The table lists the volume per atom, formation energy and density of 14 crystals that contain tantalum, calculated with optPBE-vdW in VASP. The mean atomic mass needs no calculation beyond the formula itself.

| crystal | volume per atom (Å³) | mean atomic mass (u) | formation energy (eV/atom) | density (g/cm³) |
|---|---|---|---|---|
| KLiTa2O6 (Fm-3m) | 12.808 | 50.39 | −2.8422 | 6.5 |
| TaBiO4 (P2/c) | 13.813 | 75.65 | −2.4409 | 9.1 |
| TaNbBi2O8 (P2) | 13.734 | 68.32 | −2.3985 | 8.3 |
| HfTaN2 (P6_3/mmc) | 11.279 | 96.86 | −1.4390 | 14.3 |
| Mg2TaN3 (C2/m) | 10.605 | 45.26 | −1.2809 | 7.1 |
| TaNb3S8 (R3m) | 20.322 | 59.68 | −1.2073 | 4.9 |
| Ta3NbS8 (R3m) | 20.363 | 74.35 | −1.2000 | 6.1 |
| TiTa3N2 (P3m1) | 13.362 | 103.12 | −1.0260 | 12.8 |
| Ta3NbN2 (P3m1) | 13.710 | 110.63 | −0.8687 | 13.4 |
| Ta3VN2 (P3m1) | 12.972 | 103.63 | −0.8641 | 13.3 |
| TiTa2AlC2 (P6_3/mmc) | 13.171 | 76.80 | −0.7404 | 9.7 |
| Ta3MoN2 (P3m1) | 13.391 | 111.14 | −0.6781 | 13.8 |
| Ti2TaSi4Ge2 (C222) | 15.189 | 59.36 | −0.3599 | 6.5 |
| TiTaCu (P4/nmm) | 15.877 | 97.45 | −0.0756 | 10.2 |

The density and the mean atomic mass tend to rise together. Compare HfTaN2 with Ta3VN2: the density is 14.3 g/cm³ and 13.3 g/cm³ respectively, so HfTaN2 has the higher density, yet its mean atomic mass is lower (96.86 u against 103.63 u). Density is mass per volume, and here the volume decides it: 12.972 Å³ per atom in Ta3VN2 against 11.279 Å³ in HfTaN2. Hence Ta3VN2 is less dense despite its heavier atoms. The density ranges from 4.9 g/cm³ for TaNb3S8 to 14.3 g/cm³ for HfTaN2.